Each of the 15 crystals of three elements in the table was calculated with PBE+D3 using GPAW 26.7.0, and the columns give their effective hole mass and minimum direct gap. The geometries entering these calculations come from an earlier relaxation with PBEsol.

| crystal | structure | hole mass (mₑ) | minimum direct gap (eV) |
|---|---|---|---|
| TlAsO4 | I-4 | 5.008 | 2.142 |
| Al4AsP3 | Cm | 0.323 | 1.704 |
| Ca3AsCl3 | Pm-3m | 0.398 | 1.758 |
| CaZn2P2 | P-3m1 | 0.226 | 1.100 |
| GeSn3O8 | C2/m | 1.486 | 1.019 |
| Ge3N2O3 | Cmc2_1 | 0.968 | 1.367 |
| CaMgO2 | R-3m | 0.898 | 4.487 |
| CaMg2Bi2 | P-3m1 | 0.099 | 0.549 |
| Si2N2O | Cmc2_1 | 2.377 | 5.068 |
| NaInS2 | Pna2_1 | 0.764 | 2.188 |
| Mg3H2Cl4 | I4/mmm | 1.048 | 3.823 |
| Ca3PCl3 | Pm-3m | 0.436 | 1.770 |
| B2SbAs | R3m | 0.225 | 1.454 |
| CaCd2P2 | P-3m1 | 0.188 | 1.003 |
| Ca4Sb2O | I4/mmm | 0.267 | 1.163 |

- As a rule, though not always, a crystal with a larger effective hole mass also has a larger minimum direct gap.
- GeSn3O8 and Ca3AsCl3 show that the rule can fail. The effective hole mass is larger for GeSn3O8 (1.486 mₑ) than for Ca3AsCl3 (0.398 mₑ), whereas the minimum direct gap is smaller for GeSn3O8 (1.019 eV) than for Ca3AsCl3 (1.758 eV).
- A further exception is found for TlAsO4 and CaMgO2. The effective hole mass of TlAsO4 is larger (5.008 mₑ against 0.898 mₑ), yet its minimum direct gap is smaller (2.142 eV against 4.487 eV).
- If we separate the 6 crystals that contain oxygen from the others, their mean effective hole mass is 1.834 mₑ against 0.412 mₑ.
- The largest effective hole mass in the table belongs to TlAsO4 (5.008 mₑ), the smallest to CaMg2Bi2 (0.099 mₑ).